### Results for crystals with the cubic perovskite structure: bulk modulus, lattice parameter a and transverse speed of sound

In the table below are the bulk modulus, lattice parameter a and transverse speed of sound of 9 crystals with the cubic perovskite structure. These values were not taken from elsewhere but calculated by us with PET-MAD-S 1.6 in UPET. We list the mean atomic mass only for reference, since it follows from the chemical formula and not from the calculations.

```
crystal  mean atomic mass (u)  bulk modulus (GPa)   a (Å)  transverse speed of sound (km/s)
CsMgF3                   42.8               73.72  4.1917                               3.0
NaMgF3                   20.9               80.14  3.8854                               4.1
RbMgF3                   33.4               71.75  4.0559                               3.5
KMgF3                    24.1               81.14  3.9752                               4.1
RbPbI3                  134.7               16.65  6.3225                               1.2
SrGeO3                   41.6              187.32  3.8064                               4.7
MoPbO3                   70.2              197.80  3.9887                               2.5
MgAuF3                   55.7              100.60  3.9375                               2.3
SrMoO3                   46.3              172.55  3.9705                               3.5
```

- The table suggests that a higher mean atomic mass goes, more often than not, with a lower transverse speed of sound.
- Against this trend, SrGeO3 combines a higher mean atomic mass than NaMgF3 (41.6 u versus 20.9 u) with a transverse speed of sound that is higher (4.7 km/s versus 4.1 km/s).
- Among these crystals, SrGeO3 has the highest transverse speed of sound, at 4.7 km/s, while RbPbI3 has the lowest, at 1.2 km/s.